For 8 crystals of space group C2/m I calculated the Fermi velocity and net spin moment per atom with PBEsol, running the calculations in the unnamed code. The results are in the table that follows. The mean atomic mass is not a result of the calculations. It follows from the formula.

| crystal | mean atomic mass (u) | mean Fermi velocity (×10⁵ m/s) | net moment per atom (μB) |
|---|---|---|---|
| CoRhIr2 | 137 | 3.97 | 0.5 |
| FePt | 125 | 3.46 | 1.6 |
| CoCuAg2 | 85 | 2.82 | 0.4 |
| FePd | 81 | 3.78 | 1.6 |
| CoNi2Rh | 70 | 2.90 | 0.9 |
| CoNi2Ru | 69 | 2.39 | 0.6 |
| FeNi | 57 | 2.65 | 1.6 |
| AlCo | 43 | 2.56 | 0.2 |

The Fermi velocity ranges from 2.39 ×10⁵ m/s for CoNi2Ru to 3.97 ×10⁵ m/s for CoRhIr2. As a tendency, the Fermi velocity and the mean atomic mass rise together in this table. Compare FePd with FePt. Although FePd has the higher Fermi velocity, 3.78 ×10⁵ m/s against 3.46 ×10⁵ m/s, its mean atomic mass of 81 u is lower than that of FePt, 125 u. The series FeNi 2.65 ×10⁵ m/s, FePd 3.78 ×10⁵ m/s, FePt 3.46 ×10⁵ m/s differs in a single element, taken from successive rows of one group, yet the Fermi velocity does not move steadily one way.